What follows is a table of minimum optical phonon frequency and static permittivity for 10 crystals of two elements, computed with VASP 6.6.1 at the PBE level.

```
crystal	min. optical phonon at Γ (cm⁻¹)	static relative permittivity
CeO2 (fluorite)	256	32
SnS2 (I-42d)	65	9
Al2O3 (R3m)	220	14
TeO2 (P4_32_12)	58	24
SiO2 (R32)	54	4
MgF2 (Imma)	43	4
TiO2 (P2_1/c)	130	28
KO (P-62m)	99	7
MgF2 (Pa-3)	128	9
ZnS (R3m)	43	9
```

Averaged over the 6 crystals that contain oxygen, the static permittivity is 18. For the remaining crystals the mean is 8. Looking at the static permittivity and the minimum optical phonon frequency side by side, the two tend to increase together: a higher static permittivity mostly comes with a higher minimum optical phonon frequency. One departure from this trend is TeO2: its static permittivity of 24 is higher than that of MgF2 (Pa-3) (9), yet its minimum optical phonon frequency, 58 cm⁻¹, is lower than the 128 cm⁻¹ of MgF2 (Pa-3). A further exception is ZnS, which has a higher static permittivity than KO (9 against 7), yet its minimum optical phonon frequency, at 43 cm⁻¹, is lower than that of KO, which is 99 cm⁻¹.